# The bulk modulus, elastic constant C11 and maximum zone-centre phonon frequency without LO shift of crystals that contain calcium, calculated

This table holds bulk modulus, elastic constant C11 and maximum zone-centre phonon frequency without LO shift of 10 crystals that contain calcium, all worked out by calculation in UPET 0.3.1 with PET-OMAD-S.

| crystal | bulk modulus (GPa) | C11 (GPa) | max. phonon at Γ, no LO shift (cm⁻¹) |
|---|---|---|---|
| CaTl (CsCl type) | 34.6 | 43 | 131.67 |
| Ca4Cu2PbBi (R-3m) | 39.9 | 71 | 182.82 |
| BaCaPd4Bi4 (I4/mmm) | 59.1 | 75 | 183.30 |
| CaIr2 (cubic Laves) | 170.1 | 243 | 228.52 |
| CaAl2 (I4/mmm) | 44.1 | 53 | 254.38 |
| Ca2Mg4Bi3P (P3m1) | 38.8 | 71 | 296.34 |
| CaLiAlAg (F-43m) | 45.6 | 55 | 312.23 |
| CaGaSiH (P3m1) | 55.9 | 140 | 1136.63 |
| CaMgC2O6 (R-3) | 93.0 | 201 | 1425.69 |
| CaCN2 (R-3m) | 71.0 | 98 | 2043.50 |

The tendency is for the elastic constant C11 to be higher in crystals whose bulk modulus is higher. CaAl2 and Ca2Mg4Bi3P are an exception. The bulk modulus of CaAl2, 44.1 GPa, exceeds that of Ca2Mg4Bi3P, 38.8 GPa, yet the elastic constant C11 of CaAl2 is lower: 53 GPa against 71 GPa. The bulk modulus ranges from 34.6 GPa for CaTl to 170.1 GPa for CaIr2.